For this table we took 7 crystals of space group P3m1 that contain oxygen and ran PBE calculations in CP2K to get their band gap, effective hole mass and effective electron mass. All the crystal structures had been relaxed beforehand with r2SCAN, and those were the structures the calculations used. As a rule, PBE underestimates band gaps compared with measurement.

\begin{tabular}{lrrr}
\hline
crystal & band gap (eV) & hole mass (mₑ) & electron mass (mₑ) \\
\hline
Si2GePbO8 & 1.3 & 2.37 & 0.6 \\
Si2GeSnO8 & 3.0 & 2.10 & 0.6 \\
ZrSi2GeO8 & 4.1 & 1.80 & 0.7 \\
HfSi2GeO8 & 4.1 & 1.75 & 0.6 \\
Ba3SrTaNbO9 & 3.1 & 1.68 & 0.9 \\
Zn4SiGeO8 & 1.9 & 1.33 & 0.3 \\
ZrHfTiO6 & 1.9 & 0.72 & 1.9 \\
\hline
\end{tabular}

The effective electron masses and band gaps in the table did not line up in any clear way.